**Results for sheets that contain antimony: ionisation energy, electron affinity and band gap**

For 6 sheets that contain antimony, the table gives the ionisation energy, electron affinity and band gap as calculated with r2SCAN in VASP 6.6.1. Relaxation of the crystal structures had been done with r2SCAN+rVV10 before the present calculations.

| crystal | form | ionisation energy (eV) | electron affinity (eV) | band gap (eV) |
|---|---|---|---|---|
| GeSnSb4Te8 | single layer | 4.78 | 4.16 | 0.6 |
| SnBiSbTe4 | 2 layers | 4.89 | 4.26 | 0.6 |
| SnSb2Te4 | single layer | 4.92 | 4.14 | 0.8 |
| Ge2Sb2Se5 | 2 layers | 5.01 | 4.57 | 0.4 |
| Sb4Te3Se3 | single layer | 5.13 | 4.71 | 0.4 |
| PbSb2Te4 | single layer | 5.21 | 4.19 | 1.0 |

A larger band gap is, for the most part, accompanied by a smaller electron affinity. PbSb2Te4 and GeSnSb4Te8 depart from this pattern. The band gap is larger for PbSb2Te4 (1.0 eV) than for GeSnSb4Te8 (0.6 eV), yet the electron affinity of PbSb2Te4, at 4.19 eV, is larger than the 4.16 eV found for GeSnSb4Te8.